# Band gap on the k-point mesh and maximum atomic spin moment of crystals of four elements

For 8 crystals of four elements, the table gives the band gap on the k-point mesh and maximum atomic spin moment as calculated with PBE+U using VASP. Zero stands for any gap under 0.1 eV.

\begin{tabular}{lrrr}
\hline
crystal & structure & gap on the k-point mesh (eV) & max. spin moment of an atom (μB) \\
\hline
FeCuGe2O6 & C222 & 0.5 & 4.19 \\
Li3Mn5Ag4O12 & C2/m & 0.8 & 3.86 \\
Cs2Rb4Fe2O5 & C2/m & 1.9 & 3.65 \\
Eu2Co4Si3Ge & P4mm & 0.0 & 6.69 \\
K3NiPdO4 & Cmcm & 1.1 & 1.03 \\
Li4TaFe3O8 & P2 & 2.1 & 4.27 \\
Na4MgMn3F12 & Cmmm & 2.2 & 4.67 \\
V2FeNiO8 & C2/m & 0.0 & 4.26 \\
\hline
\end{tabular}

Of the crystals listed, Eu2Co4Si3Ge has the largest maximum atomic spin moment, at 6.69 μB, and K3NiPdO4 the smallest, at 1.03 μB. Across these crystals, the maximum atomic spin moment gives no clear guide to the band gap on the k-point mesh.